Calculated Fermi velocity and density of states near the Fermi level of crystals of the CsCl type

For 12 crystals of the CsCl type, the table gives the Fermi velocity and density of states near the Fermi level. These are calculated values, obtained with RPBE in Elk. We took the structures as relaxed with PBEsol and did not relax them again.

```
crystal	mean Fermi velocity (×10⁵ m/s)	DOS within 0.2 eV of the Fermi level (states/eV per atom)
NbW	8.357	0.571
ZnAg	14.156	0.240
LiPd	7.654	0.325
CdAg	14.626	0.249
LiNb	4.911	0.636
MnAg	5.820	0.603
NbRu	3.456	1.530
LiHg	11.830	0.298
LiIn	12.392	0.291
GaNi	7.012	0.426
TiNb	3.961	1.917
ZrNi	4.416	1.126
```

The density of states near the Fermi level is highest for TiNb, with 1.917 states/eV per atom, and lowest for ZnAg, with 0.240 states/eV per atom. As a rule, the Fermi velocity is lower where the density of states near the Fermi level is higher, with some exceptions. One exception is NbW, with a density of states near the Fermi level of 0.571 states/eV per atom and a Fermi velocity of 8.357 ×10⁵ m/s, compared with LiPd, with a density of states near the Fermi level of 0.325 states/eV per atom and a Fermi velocity of 7.654 ×10⁵ m/s. Its density of states near the Fermi level is higher, but its Fermi velocity is higher. The 4 crystals that contain niobium have a mean density of states near the Fermi level of 1.163 states/eV per atom, and the others one of 0.445 states/eV per atom.